The table lists densities for 13 crystals that contain germanium, calculated with PBEsol in VASP. Unlike the other columns, the mean atomic mass needs no calculation: the formula fixes it.

| crystal | mean atomic mass (u) | density (g/cm³) |
|---|---|---|
| Ge3Sn (I-42d) | 84.15 | 6.8 |
| Mg2ZrGeO6 (R3) | 30.85 | 4.9 |
| Co4Si3Ge (Im-3m) | 49.08 | 7.5 |
| CdGeAsN (P3m1) | 68.49 | 5.9 |
| Ta3V7Ge6 (P-62m) | 83.45 | 9.6 |
| Co2Si3Ge (Pn-3m) | 45.79 | 5.9 |
| NiPd2MoGe2 (P-4m2) | 85.46 | 9.7 |
| WGe (P2_13) | 128.24 | 14.0 |
| InGeSbTe4 (I-4m2) | 117.09 | 6.5 |
| SiGe3O8 (Pmmm) | 31.16 | 5.7 |
| Ge2SnSe3 (P4/mmm) | 83.48 | 6.0 |
| Ta3Si4Ge2C5 (Cm) | 61.46 | 8.3 |
| Ge3SnO8 (Cmmm) | 38.72 | 6.4 |

Crystals with a higher mean atomic mass mostly have a higher density. Not every pair follows this. For InGeSbTe4 the mean atomic mass is 117.09 u, for Ta3V7Ge6 it is 83.45 u, yet the density of InGeSbTe4, at 6.5 g/cm³, is lower than the 9.6 g/cm³ of Ta3V7Ge6. Density equals mean atomic mass over volume per atom. InGeSbTe4 has heavier atoms than Ta3V7Ge6, but they take up 30.105 Å³ against 14.416 Å³, and that is why InGeSbTe4 ends up less dense. WGe has the highest density (14.0 g/cm³), Mg2ZrGeO6 the lowest (4.9 g/cm³). Mean density: 5.7 g/cm³ for the 3 crystals that contain oxygen, 8.0 g/cm³ for the rest.